Using VASP 6.6.1 at the PBE level, I obtained the maximum shift of a host atom and density of states near the Fermi level of 10 oxygen interstitials, as listed below.

```
crystal   crystal structure                            defect  max. shift of a host atom (Å)  DOS within 0.4 eV of the Fermi level (states/eV per atom)
Cu2SeO                P-4m2  O interstitial, cell of 33 atoms                           0.93                                                      0.405
TaC               rock salt  O interstitial, cell of 33 atoms                           0.36                                                      0.306
HfN               rock salt  O interstitial, cell of 33 atoms                           0.29                                                      0.301
Re                      hcp  O interstitial, cell of 37 atoms                           0.43                                                      0.793
SrPt2           cubic Laves  O interstitial, cell of 25 atoms                           0.35                                                      0.545
Al6Co5Ru             P4/mmm  O interstitial, cell of 25 atoms                           0.39                                                      0.456
Cu                      fcc  O interstitial, cell of 28 atoms                           0.16                                                      0.281
NbW2                 I4/mmm  O interstitial, cell of 28 atoms                           0.31                                                      0.481
Sb                     R-3m  O interstitial, cell of 33 atoms                           0.49                                                      0.234
Ta2N                  P-31m  O interstitial, cell of 28 atoms                           0.08                                                      0.419
```

No clear tendency links the maximum shift of a host atom to the density of states near the Fermi level among these crystals. Among these crystals, the density of states near the Fermi level of the O interstitial in Re is highest, at 0.793 states/eV per atom, while that of the O interstitial in Sb is lowest, at 0.234 states/eV per atom.